### Computed maximum zone-centre phonon frequency without LO shift, bulk modulus, Debye temperature and volume per atom for crystals that contain nickel

The maximum zone-centre phonon frequency without LO shift, bulk modulus, Debye temperature and volume per atom of 10 crystals that contain nickel were calculated with SevenNet-0 in SevenNet, and the results are collected in the following table.

| crystal | max. phonon at Γ, no LO shift (cm⁻¹) | bulk modulus (GPa) | elastic Debye temperature (K) | volume per atom (Å³) |
|---|---|---|---|---|
| Fe3NiB4 (Pm) | 706.75 | 251.65 | 575.6 | 7.9 |
| Hf2FeNiO6 (R3) | 601.19 | 124.78 | 280.6 | 11.9 |
| CoNi2PtSi4 (Pm) | 388.68 | 166.44 | 351.3 | 12.8 |
| Al4Ni3Ru (P4/mmm) | 371.67 | 178.67 | 367.5 | 12.5 |
| Al5CoNi4 (P4/mmm) | 312.87 | 172.27 | 403.0 | 11.9 |
| FeCo3Ni3 (R3m) | 311.20 | 68.04 | 386.9 | 10.5 |
| FeNiPt (P3m1) | 301.05 | 206.39 | 250.3 | 12.8 |
| Co2NiCu (P-6m2) | 290.25 | 225.23 | 406.0 | 11.2 |
| NiCuIr2 (P-6m2) | 225.41 | 231.05 | 280.2 | 13.1 |
| Fe2NiPt (Cmmm) | 222.83 | 111.53 | 313.3 | 12.6 |

Fe3NiB4 and FeNiPt mark the two ends of the Debye temperature range, at 575.6 K and 250.3 K respectively. Volume per atom and Debye temperature are negatively correlated in this set: crystals whose volume per atom is larger mostly have a lower Debye temperature. CoNi2PtSi4 and Hf2FeNiO6 run counter to this tendency. With 12.8 Å³, CoNi2PtSi4 has a larger volume per atom than Hf2FeNiO6 with 11.9 Å³, but a higher Debye temperature: 351.3 K compared with 280.6 K. Among the entries, 3 crystals contain platinum. Their mean Debye temperature is 305.0 K, against 385.7 K for the rest of the table.